Listed here are 7 crystals that contain iridium together with their density and density of states near the Fermi level, as calculated in the unnamed code at the r2SCAN level.

```
crystal        structure  density (g/cm³)  DOS within 0.2 eV of the Fermi level (states/eV per atom)
Ir2CS           P6_3/mmc            13.79                                                       0.54
SrIr2        cubic Laves            13.75                                                       0.95
Co2IrSi6           P-3m1             6.60                                                       0.29
Mn2Pt3Ir3B2         P4mm            15.31                                                       0.38
PtIrRu3Si5          P4mm            10.65                                                       0.34
ThIr2Si2          P4/nmm            12.89                                                       0.47
Ta3IrSi4              Pm            11.65                                                       0.34
```

In terms of density of states near the Fermi level, SrIr2 comes top with 0.95 states/eV per atom and Co2IrSi6 bottom with 0.29 states/eV per atom. Crystals with a higher density of states near the Fermi level generally have a higher density as well, though not without exception.

The tendency does not hold for SrIr2 and Mn2Pt3Ir3B2. Although SrIr2 has a higher density of states near the Fermi level (0.95 states/eV per atom, against 0.38 states/eV per atom for Mn2Pt3Ir3B2), its density of 13.75 g/cm³ is lower than the 15.31 g/cm³ of Mn2Pt3Ir3B2. Among the 4 crystals that contain silicon, the density of states near the Fermi level averages 0.36 states/eV per atom. Among the remaining crystals it averages 0.62 states/eV per atom.